Densities of states near the Fermi level across crystals of two elements

For 9 crystals of two elements, the table gives densities of states near the Fermi level. Everything in it was computed with vdW-DF-cx in SIESTA. The crystal structures were relaxed beforehand with a different method, PBE. Mean atomic mass is just worked out from the formula, so it isn't a computed result like the other columns.

| crystal | structure | DOS within 0.2 eV of the Fermi level (states/eV per atom) | mean atomic mass (u) |
|---|---|---|---|
| NiSi | P2_13 | 0.341 | 43.39 |
| Al4In | I4/mmm | 0.430 | 44.55 |
| Al3Ag | C2/m | 0.365 | 47.20 |
| MoN | P6_3/mmc | 0.392 | 54.98 |
| FeNi3 | Cu3Au type | 0.748 | 57.98 |
| TaMo4 | Fmmm | 0.545 | 112.95 |
| Hf2S | P6_3/mmc | 0.429 | 129.68 |
| IrRu2 | C2/m | 0.873 | 131.45 |
| HfW2 | cubic Laves | 0.444 | 182.06 |

Going up in mean atomic mass, the density of states near the Fermi level mostly goes up as well: a higher mean atomic mass tends to come with a higher density of states near the Fermi level. One exception is MoN compared with Al4In: the mean atomic mass of MoN is higher (54.98 u against 44.55 u), but its density of states near the Fermi level is lower, at 0.392 states/eV per atom against 0.430 states/eV per atom. Hf2S and IrRu2 have nearly the same mean atomic mass (129.68 u and 131.45 u), but clearly different values of density of states near the Fermi level: 0.429 states/eV per atom and 0.873 states/eV per atom.